## Crystals of space group P-6m2 compared by mean nearest-neighbour distance, density of states near the Fermi level and formation energy

The following values of the mean nearest-neighbour distance, density of states near the Fermi level and formation energy refer to 13 crystals of space group P-6m2 and were obtained from PBEsol calculations performed with VASP 6.6.1.

| crystal | mean nearest-neighbour distance (Å) | DOS within 0.2 eV of the Fermi level (states/eV per atom) | formation energy (eV/atom) |
|---|---|---|---|
| Al4Ag | 2.8075 | 0.367 | −0.004 |
| Ba2Ag2CS | 2.6790 | 0.118 | −0.086 |
| ZrV9 | 2.6331 | 1.769 | 0.349 |
| SnPF | 2.5791 | 0.323 | −0.601 |
| Cr4AlGeC2 | 2.1132 | 0.895 | −0.192 |
| Na2NbCuO4 | 2.0131 | 0.206 | −1.676 |
| Ti2Co2SiGe | 2.4579 | 1.246 | −0.307 |
| Zr4AlSn | 2.8714 | 0.809 | −0.461 |
| V2Te2S | 2.4880 | 0.480 | −0.431 |
| Cu7Au | 2.5434 | 0.339 | 0.005 |
| Cr3W2N5 | 2.0682 | 0.763 | −0.553 |
| AgAu4Sb | 2.7439 | 0.301 | 0.040 |
| Ta3Te2Se | 2.7427 | 0.794 | 0.002 |

The highest density of states near the Fermi level in the table belongs to ZrV9 (1.769 states/eV per atom), the lowest to Ba2Ag2CS (0.118 states/eV per atom). The formation energy does not appear to follow the density of states near the Fermi level in any systematic way for the crystals listed here. A mean density of states near the Fermi level of 0.262 states/eV per atom is found for the 3 entries that contain silver, compared with 0.762 states/eV per atom for the rest of the table.